## Crystals with the hcp structure, calculated lattice parameter c and volume per atom

Listed below are the lattice parameter c and volume per atom of 15 crystals with the hcp structure. All values were obtained from calculations with PET-OMAD-S in UPET.

```
crystal	c (Å)	volume per atom (Å³)
Cs	8.918	115.55
Rb	8.074	86.47
K	7.591	70.98
Ba	7.113	58.33
Tl	5.591	28.51
In	5.471	25.69
Nb	5.182	18.05
Ta	4.908	18.15
Mo	4.836	15.60
Au	4.801	16.96
Ti	4.585	16.72
Rh	4.338	13.47
Cu	4.130	11.33
Mn	3.939	10.31
Fe	3.843	9.81
```

The smallest volume per atom is obtained for Fe, with 9.81 Å³, and the largest for Cs, with 115.55 Å³. As a rule, the crystals with the larger lattice parameter c are also those with the larger volume per atom. An exception is found in Nb and Ta: Nb has the larger lattice parameter c of the two (5.182 Å against 4.908 Å), yet its volume per atom is smaller than that of Ta (18.05 Å³ against 18.15 Å³).